We calculate the formation energy, density and mean nearest-neighbour distance of 10 crystals of space group R3m with rev-vdW-DF2, using VASP, and collect the results below. The calculations do not produce the mean atomic mass. The formula determines it.

```
crystal,mean atomic mass (u),formation energy (eV/atom),density (g/cm³),mean nearest-neighbour distance (Å)
Sc2Ge3Te4Se2,88.7,-0.624,5.5,2.771
PtSeS,102.0,-0.402,8.3,2.457
GePb3C6,76.6,1.142,8.7,1.914
ScGe2BiTe5,115.2,-0.423,6.3,2.905
Zn3GeO4,41.6,-1.402,5.5,1.994
ScGe2BiSe5,88.2,-0.661,5.8,2.701
ScGe2BiS5,62.2,-0.815,4.6,2.571
ZnGa2S4,47.6,-0.709,3.9,2.322
GaGeBiS4,68.5,-0.449,5.2,2.563
Ge3Sb2Te4Se2,102.7,-0.119,6.1,2.863
```

The density and the formation energy mostly increase together across the table. Zn3GeO4 and ZnGa2S4 go the other way. Zn3GeO4 has the higher density, 5.5 g/cm³ against 3.9 g/cm³, and still its formation energy is lower, −1.402 eV/atom against −0.709 eV/atom. Another exception involves ScGe2BiSe5 and GaGeBiS4. ScGe2BiSe5 shows the higher density, 5.8 g/cm³ versus 5.2 g/cm³, but its formation energy of −0.661 eV/atom is lower than the −0.449 eV/atom of GaGeBiS4. The density increases step by step along ScGe2BiS5 4.6 g/cm³, ScGe2BiSe5 5.8 g/cm³, ScGe2BiTe5 6.3 g/cm³, where only one element moves down its group.